Work function and density of states near the Fermi level of films with (100) faces

The values in the table are computed ones: the work function and density of states near the Fermi level of 10 films with (100) faces, from LDA runs in GPAW 26.7.0. Before these calculations, the structures had already been relaxed with PBE.

| crystal | crystal structure | film | work function (eV) | DOS within 0.2 eV of the Fermi level (states/eV per atom) |
|---|---|---|---|---|
| PdIr4(100) | C2/m | 4.0 Å | 5.59 | 1.853 |
| NiIrGe2(100) | Pmn2_1 | 7.3 Å | 4.95 | 0.624 |
| PdPtSiGe(100) | Pmn2_1 | 3.6 Å | 4.94 | 0.600 |
| Nb2ReMo2(100) | – | 13 Å, Re at the surface | 4.76 | 0.740 |
| TaWSi4(100) | Cmmm | 4.6 Å | 4.69 | 0.865 |
| CuPt2Ge3(100) | – | 12 Å, Cu at the surface | 4.59 | 0.473 |
| In2BiAs(100) | – | 10 Å, As at the surface | 4.44 | 0.304 |
| TiAlPdAs(100) | Pmn2_1 | 9.0 Å | 4.40 | 0.780 |
| HfW(100) | Cmmm | 10.0 Å | 3.89 | 1.374 |
| TiSi(100) | Pnma | 9.8 Å | 3.27 | 0.599 |

Among these crystals, TiSi(100) has the smallest work function, 3.27 eV, while PdIr4(100) has the largest work function, 5.59 eV. Taken side by side, the density of states near the Fermi level and the work function of these crystals scatter without a clear pattern. Of the crystals in the table, 3 contain palladium. Their mean work function is 4.98 eV, while the others have a mean of 4.37 eV.